**Table of change in volume per atom and distance to the site's neighbours for point defects in crystals that contain nitrogen**

The following table gives calculated values for 13 point defects in crystals that contain nitrogen: the change in volume per atom and distance to the site's neighbours, obtained with PBEsol in the unnamed plane-wave code.

| crystal | crystal structure | defect | change in volume (%) | mean distance to neighbours (Å) |
|---|---|---|---|---|
| ZnSiN2 | I-42d | Ga-doped, cell of 40 atoms | 0.747 | 1.993 |
| Ti4AlN3 | P6_3/mmc | 4.17% C | 0.107 | 2.113 |
| YAl2InN4 | P-42m | 6.25% C | 0.699 | 2.128 |
| NbMoN2 | P-6m2 | Ti-doped, cell of 36 atoms | −0.437 | 2.149 |
| CdSiN2 | Pna2_1 | P-doped, cell of 32 atoms | 4.159 | 2.160 |
| Sc3GeN2 | P6_3/mmc | C-doped, cell of 36 atoms | 0.831 | 2.235 |
| Al3Ga2InN6 | Cm | Pb-doped, cell of 48 atoms | 1.022 | 2.248 |
| Hf3InN4 | Pm-3m | Zr-doped, cell of 64 atoms | 0.114 | 2.313 |
| Sc3InN2 | P6_3/mmc | 6.25% P | 2.253 | 2.397 |
| WN | WC type | 25% La | 17.180 | 2.421 |
| GaN | wurtzite | 12.5% Cl | 10.642 | 2.469 |
| Zr2CN | P4/mmm | S-doped, cell of 32 atoms | 2.774 | 2.475 |
| ScInN2 | Pmn2_1 | S-doped, cell of 32 atoms | 3.841 | 2.476 |

- The change in volume per atom ranges from −0.437 % for Ti-doped NbMoN2 to 17.180 % for WN with 25% La.
- There is a general trend in the table. When the distance to the site's neighbours is larger, the change in volume per atom is in most cases larger as well.
- An exception can be seen in Ti-doped NbMoN2 and Ga-doped ZnSiN2. With a distance to the site's neighbours of 2.149 Å against 1.993 Å, Ti-doped NbMoN2 has the larger distance to the site's neighbours, and still its change in volume per atom is smaller: −0.437 % against 0.747 % for Ga-doped ZnSiN2.
- Likewise, the tendency does not hold for Zr-doped Hf3InN4 and P-doped CdSiN2. Zr-doped Hf3InN4 has the larger distance to the site's neighbours of the two (2.313 Å, while P-doped CdSiN2 has 2.160 Å), and yet its change in volume per atom (0.114 %) is smaller than that of P-doped CdSiN2 (4.159 %).
- Compare GaN with 12.5% Cl and S-doped Zr2CN. With a distance to the site's neighbours of 2.469 Å and 2.475 Å, they are almost alike in this respect, yet the change in volume per atom is 10.642 % for GaN with 12.5% Cl and 2.774 % for S-doped Zr2CN.